The table lists formation energy and volume per atom for 15 crystals that contain niobium, calculated with PET-OMat-S in UPET. The mean atomic mass is not a calculated result. It follows from the formula.

```
crystal             mean atomic mass (u)  formation energy (eV/atom)  volume per atom (Å³)
NbW2 (Fmmm)                          154                     -0.0416                 16.78
TaNb4W8Mo (Amm2)                     151                     -0.0547                 16.80
BaNbPt4 (F-43m)                      168                     -0.1302                 19.58
NbCo6W (P-6m2)                        79                     -0.1367                 11.78
Nb3AlCo8 (R3m)                        65                     -0.1969                 12.46
NbCrW3N5 (P3m1)                       77                     -0.4541                 10.21
Nb4Ir3P8 (P-4m2)                      80                     -0.4609                 15.61
Nb2MoN3 (P-3m1)                       54                     -0.6377                 10.73
NbCrN (P4/nmm)                        53                     -0.6929                 11.35
HfTaNbC3 (P-3m1)                      81                     -0.7531                 11.68
Ta5NbCo2S12 (P321)                    75                     -0.9973                 16.92
TiNb2MoN4 (P3m1)                      48                     -1.0158                 10.52
Nb2VN3 (Pmn2_1)                       46                     -1.1218                 10.34
TaNb7N8 (Fmm2)                        59                     -1.1540                 11.09
HfNb5N6 (P-6m2)                       61                     -1.1845                 11.04
```

Volume per atom ranges from 10.21 Å³ for NbCrW3N5 to 19.58 Å³ for BaNbPt4. The mean atomic mass is mostly higher where the volume per atom is larger.

Compare NbCrN with NbCrW3N5. With 11.35 Å³, NbCrN has the larger volume per atom (against 10.21 Å³), yet its mean atomic mass of 53 u is lower than the 77 u of NbCrW3N5. Averaged over the 7 crystals that contain nitrogen, the volume per atom is 10.75 Å³. Over the remaining crystals it is 15.20 Å³. For NbW2 and Ta5NbCo2S12, volume per atom is nearly equal (16.78 Å³ against 16.92 Å³), while mean atomic mass differs clearly (154 u against 75 u).